# Defect formation energy and outward shift of the neighbours across point defects in crystals that contain phosphorus

Here we collect 17 point defects in crystals that contain phosphorus. For each, the defect formation energy and outward shift of the neighbours were calculated with PET-MAD-S 1.6, using UPET.

| crystal | crystal structure | defect | defect formation energy (eV) | mean outward shift of neighbours (Å) |
|---|---|---|---|---|
| Al2Ga4Sb3P3 | P-4m2 | Ga vacancy (site 2 of 2), cell of 23 atoms | 2.716 | -0.33 |
| Al5GaSb3P3 | Cm | Al vacancy (site 4 of 5), cell of 23 atoms | 2.236 | -0.27 |
| In6As5P | Cm | As vacancy (site 5 of 5), cell of 35 atoms | 2.625 | -0.20 |
| Ga2PN | R3m | P vacancy, cell of 27 atoms | 1.073 | -0.18 |
| SrSnP | P4/nmm | P vacancy, cell of 23 atoms | 1.330 | -0.14 |
| Al3InSb2AsP | Pmm2 | Al-on-In antisite, cell of 32 atoms | -0.346 | -0.14 |
| Ga2AsP | R3m | P vacancy, cell of 27 atoms | 3.740 | -0.10 |
| ZnGeP2 | I-42d | P-on-Ge antisite, cell of 32 atoms | 0.747 | -0.09 |
| InBP2 | R3m | B-on-P antisite (4-fold site), cell of 28 atoms | 1.333 | -0.07 |
| Ca2Be4As3P | Cm | P-on-As antisite (site 3 of 3), cell of 50 atoms | -0.252 | -0.07 |
| Ga4SbAsP2 | I-4 | Ga-on-As antisite, cell of 40 atoms | 1.866 | -0.06 |
| GaP | R-3m | Ga vacancy, cell of 27 atoms | 2.035 | -0.01 |
| LaY3P4 | I4/mmm | Y vacancy (site 2 of 2), cell of 31 atoms | 6.857 | 0.07 |
| Ga3InAs2P2 | Pm | In-on-Ga antisite (site 2 of 6), cell of 32 atoms | 0.279 | 0.14 |
| Al3Ga3P5N | Cm | P-on-Ga antisite (next to 2 N and 2 P), cell of 36 atoms | 1.768 | 0.17 |
| SnP3 | R-3m | Sn-on-P antisite, cell of 32 atoms | 0.540 | 0.18 |
| GaIn3SbP3 | R3m | Sb-on-Ga antisite, cell of 32 atoms | 2.119 | 0.23 |

The defect formation energy does not follow the outward shift of the neighbours in any clear way across this table. The largest outward shift of the neighbours in the table belongs to the Sb-on-Ga antisite in GaIn3SbP3 (0.23 Å). The smallest outward shift of the neighbours belongs to the Ga vacancy in Al2Ga4Sb3P3 (-0.33 Å).

All defects considered here are neutral. Their energies are given for atoms exchanged with the pure elements.